# Crystals that contain fluorine: band gaps

The table below lists the band gaps of 8 crystals that contain fluorine, calculated with PBE in CP2K 2026.2. Structural relaxation was done beforehand, with PBEsol. The mean atomic mass is determined by the formula and does not depend on the calculations.

```
crystal     structure  mean atomic mass (u)  band gap (eV)
MgCdF4           Cmmm                 35.45          4.182
ZnCdF4           Cmmm                 42.30          2.965
LiAgF2           C2/m                 38.20          1.864
AlGaAg6F12       R-3m                 48.60          0.815
TaNbS2F4       P4/mmm                 51.75          0.000
KNa2VF6         Fm-3m                 25.00          0.000
Cr2NClF2         Pmmm                 31.91          0.000
Au2Pb3O5F2     I4/mmm                 94.46          0.000
```

For this set of crystals, the band gap neither rises nor falls consistently with the mean atomic mass.